## Crystals of space group P3m1 that contain nitrogen: mean nearest-neighbour distance and density

We calculated the mean nearest-neighbour distance and density of 9 crystals of space group P3m1 that contain nitrogen. The method was PBE. The calculations ran in SIESTA. The column with the mean atomic mass needs no calculation. The formula determines it.

```
crystal   mean atomic mass (u)  mean nearest-neighbour distance (Å)  density (g/cm³)
HfTaNbN3                 82.39                                 2.22             12.3
Hf2NbC2N                 81.32                                 2.26             11.3
HfTiVN3                  53.22                                 2.15              8.7
TiMoN                    52.61                                 2.09              7.1
CrRuN2                   45.27                                 1.90              6.8
In5BN6                   55.75                                 2.05              6.3
InAlN2                   42.45                                 1.97              5.3
GaAlN2                   31.18                                 1.93              4.6
MgCuNF                   30.21                                 1.90              3.6
```

Crystals with a larger mean nearest-neighbour distance mostly have a higher mean atomic mass as well. The tendency does not hold for GaAlN2 and CrRuN2. The mean nearest-neighbour distance of GaAlN2 is 1.93 Å, that of CrRuN2 is 1.90 Å. The mean atomic mass of GaAlN2 is 31.18 u, that of CrRuN2 is 45.27 u, so it is lower for GaAlN2. These calculations do not settle whether each crystal can be made. Several may exist only on paper.